This data set holds 9 crystals of space group P4mm that contain phosphorus with their lattice parameter a and elastic constant C13, all calculated with PBEsol using VASP.

| crystal | a (Å) | C13 (GPa) |
|---|---|---|
| BaCa2AsP | 4.985 | 23 |
| Cs2Mg2SbP | 4.688 | 12 |
| Na2Mg2SbP | 4.447 | 19 |
| GaInSbP | 3.675 | 38 |
| BaPd2GeP | 4.345 | 61 |
| Rb2Mg2SbP | 4.657 | 13 |
| BaPd2SbP | 4.331 | 41 |
| BaCd2AsP | 4.452 | 28 |
| K2Mg2SbP | 4.598 | 15 |

Where the elastic constant C13 was higher, the lattice parameter a was mostly smaller. An example that did not follow was BaCa2AsP against Rb2Mg2SbP. The elastic constant C13 was 23 GPa for BaCa2AsP and 13 GPa for Rb2Mg2SbP, yet the lattice parameter a of BaCa2AsP (4.985 Å) was larger than that of Rb2Mg2SbP (4.657 Å). BaPd2GeP compared with GaInSbP is an exception too. Although the elastic constant C13 of BaPd2GeP is higher (61 GPa against 38 GPa), its lattice parameter a is larger: 4.345 Å against 3.675 Å. The mean elastic constant C13 was 15 GPa for the 4 crystals that contain magnesium and 38 GPa for the rest. For the series Na2Mg2SbP 19 GPa, K2Mg2SbP 15 GPa, Rb2Mg2SbP 13 GPa, Cs2Mg2SbP 12 GPa, where one element was replaced by the next heavier one in its group each time, the elastic constant C13 fell throughout. Of all entries, BaPd2GeP had the highest elastic constant C13, at 61 GPa, and Cs2Mg2SbP the lowest, at 12 GPa.